### Computed density, formation energy and volume per atom for a set of crystals that contain cadmium

Listed in this table are 8 crystals that contain cadmium, together with their density, formation energy and volume per atom. All values were calculated with PBEsol using SIESTA.

| crystal | structure | density (g/cm³) | formation energy (eV/atom) | volume per atom (Å³) |
|---|---|---|---|---|
| CdPbTe2 | Fd-3m | 8.0 | −0.312 | 30.0 |
| ZnCdSe2 | R3m | 5.4 | −0.552 | 25.9 |
| Mg2ZnCdO4 | P4/mmm | 5.6 | −2.016 | 10.7 |
| CdPt3 | Cu3Au type | 18.4 | −0.183 | 15.8 |
| Cd4TeSe2S | Pm | 5.6 | −0.475 | 28.3 |
| Mg3CdTe2Se2 | Pmmm | 5.2 | −0.846 | 24.0 |
| Ca3CdHg2 | P-3m1 | 7.1 | −0.557 | 24.7 |
| ScAlCdAu | F-43m | 8.7 | −0.431 | 18.3 |

The formation energy ranges from −2.016 eV/atom for Mg2ZnCdO4 to −0.183 eV/atom for CdPt3. Crystals with a higher density tend, on the whole, to have a higher formation energy as well. The tendency does not hold for Mg2ZnCdO4 and ZnCdSe2. With a density of 5.6 g/cm³, Mg2ZnCdO4 lies above ZnCdSe2 at 5.4 g/cm³, yet the formation energy of Mg2ZnCdO4 is lower, with −2.016 eV/atom against −0.552 eV/atom.